Energy above the bulk and mean nearest-neighbour distance, calculated with PET-OMat-S+D3(BJ) in UPET, for 10 sheets that contain arsenic. Values are below.

```
crystal              form  energy above the bulk (J/m²)  mean nearest-neighbour distance (Å)
AsI3         single layer                         0.199                                 2.87
SiPbAs2      single layer                         0.223                                 2.46
Cd2AsBr          2 layers                         0.287                                 2.65
Si2AsP           2 layers                         0.311                                 2.30
AsPS3            4 layers                         0.358                                 2.17
As4P3I3      single layer                         0.373                                 2.56
AuAsP2Se7        2 layers                         0.382                                 2.25
SbAsTeSe2        2 layers                         0.390                                 2.78
Sb2As2Te5Se  single layer                         0.419                                 2.85
As2Te2S      single layer                         0.427                                 2.75
```

- No clear link between energy above the bulk and mean nearest-neighbour distance in this table.
- Split the table. The 3 crystals that contain tellurium have a mean energy above the bulk of 0.412 J/m². The remaining ones have 0.305 J/m².
- Energy above the bulk runs from 0.199 J/m² for AsI3 up to 0.427 J/m² for As2Te2S.